We calculated the density of states near the Fermi level, density and mean nearest-neighbour distance for 12 crystals that contain germanium, using PBEsol in the unnamed plane-wave code, and collected the results in the table that follows. The mean atomic mass column is different from the others, since it comes straight from the formula rather than from any calculation.

| crystal | structure | DOS within 0.2 eV of the Fermi level (states/eV per atom) | density (g/cm³) | mean nearest-neighbour distance (Å) | mean atomic mass (u) |
|---|---|---|---|---|---|
| WGeSn | C2/m | 0.345 | 12.156 | 2.7230 | 125.1 |
| PdPtGe2 | Pmn2_1 | 0.256 | 11.585 | 2.4834 | 111.7 |
| HfNiGe | P6_3mc | 0.248 | 11.267 | 2.4765 | 103.3 |
| CdAg5Ge2 | Pmm2 | 0.274 | 9.568 | 2.8379 | 99.6 |
| BaGe2 | CdI2 type | 0.164 | 5.807 | 2.8207 | 94.2 |
| PdGe | zinc blende | 0.462 | 6.968 | 2.4019 | 89.5 |
| TiWGe4 | P4/mmm | 0.350 | 9.514 | 2.7065 | 87.0 |
| LaScGe | I4/mmm | 1.272 | 5.729 | 2.9801 | 85.5 |
| LaAlGe | I4_1md | 0.189 | 5.787 | 2.7259 | 79.5 |
| Ru2SiGe3 | P3m1 | 0.515 | 7.521 | 2.4348 | 74.7 |
| Mn3Ge | P6_3/mmc | 1.287 | 8.579 | 2.4778 | 59.4 |
| Ca6SiGeN2 | Fm-3m | 0.804 | 2.863 | 2.5709 | 36.9 |

- Looking across the table, a higher mean atomic mass tends to come with a higher density.
- An exception is BaGe2: its mean atomic mass is higher than that of Mn3Ge (94.2 u against 59.4 u), yet its density is lower (5.807 g/cm³ against 8.579 g/cm³).
- So BaGe2 has the heavier atoms and still the lower density, because its atoms take up more room, 26.94 Å³ each compared with 11.49 Å³ in Mn3Ge.
- With mean atomic masses of 87.0 u and 85.5 u, TiWGe4 and LaScGe are practically level, while their densities, 9.514 g/cm³ and 5.729 g/cm³, differ clearly.